This table gathers calculated band gap and ionisation energy for 7 films that contain nitrogen. The calculations were done in VASP with PBEsol. We took the crystal structures as relaxed beforehand with PBE.

| crystal | crystal structure | film | band gap (eV) | ionisation energy (eV) |
|---|---|---|---|---|
| YSc2GaN4(110) | – | 10 Å, Ga at the surface | 0.239 | 4.8 |
| YN(001) | rock salt | 7.4 Å | 0.269 | 3.2 |
| InN(11-20) | wurtzite | 9.0 Å | 0.374 | 5.4 |
| Sc2GaN3(10-10) | P-3m1 | 10.9 Å | 1.050 | 4.4 |
| Al2PN(11-20) | P3m1 | 5.2 Å | 1.355 | 5.4 |
| ZnGeN2(010) | Pna2_1 | 6.5 Å | 1.515 | 6.0 |
| BN(11-20) | wurtzite | 7.7 Å | 3.902 | 6.7 |

BN(11-20) has the highest ionisation energy here, 6.7 eV, while YN(001) has the lowest ionisation energy, 3.2 eV. Crystals with a higher ionisation energy mostly have a larger band gap as well. Not every pair fits. YSc2GaN4(110) has an ionisation energy of 4.8 eV and YN(001) one of 3.2 eV, so the ionisation energy of YSc2GaN4(110) is higher, but the band gap of YSc2GaN4(110) is smaller: 0.239 eV, compared with 0.269 eV for YN(001).